# Computed minimum direct gaps of crystals of space group P4mm

The table lists the minimum direct gaps of 12 crystals of space group P4mm, calculated with r2SCAN in GPAW. Unlike the other columns, the mean atomic mass follows from the formula alone.

| crystal | mean atomic mass (u) | minimum direct gap (eV) |
|---|---|---|
| BaZrTiSnO6 | 49 | 2.35 |
| LaYCu2Te2O2 | 80 | 1.67 |
| K2Ag2TeSe | 83 | 1.07 |
| CsNaHI | 71 | 3.79 |
| SrTiPb2O6 | 65 | 1.86 |
| SrCaHf2O6 | 58 | 4.59 |
| LiBiSe2 | 93 | 0.39 |
| BaZn2AsP | 75 | 0.32 |
| MgSnO3 | 38 | 2.04 |
| Ti2SnPb3O9 | 65 | 2.44 |
| Ba2HfTiO6 | 60 | 2.96 |
| TiPbSe3 | 98 | 0.50 |

In general, a higher mean atomic mass goes with a smaller minimum direct gap in this table. CsNaHI is an exception to this: its mean atomic mass is higher than that of MgSnO3 (71 u against 38 u), yet its minimum direct gap is larger (3.79 eV against 2.04 eV).